The basal-plane Drude plasma energy, volume per atom and c-axis product of resistivity and mean free path shown for these 8 crystals of three elements are calculated values, obtained with PBEsol in Quantum ESPRESSO 7.5.

```
crystal   structure  basal-plane Drude plasma energy (eV)  volume per atom (Å³)  c-axis product of resistivity and mean free path (×10⁻¹⁶ Ω m²)
Al2RhRu      P4/mmm                                  6.10                 13.13                                                            10.8
Al3CuIr        P3m1                                  5.58                 15.15                                                            27.2
HfRu2Ge      P4/mmm                                  3.76                 14.97                                                            64.6
LaRu2Ge2     I4/mmm                                  3.25                 18.31                                                             9.5
TiNbRu2      P4/mmm                                  5.17                 14.74                                                            11.9
Al3NiAg        P3m1                                  5.80                 15.29                                                            19.2
ZrNb2C3       P-3m1                                  5.56                 11.52                                                            11.5
TiSiC         I-4m2                                  2.78                 11.54                                                            13.9
```

The highest basal-plane Drude plasma energy in the table belongs to Al2RhRu, at 6.10 eV, and the lowest basal-plane Drude plasma energy to TiSiC, at 2.78 eV. No clear link between volume per atom and basal-plane Drude plasma energy emerges from these rows.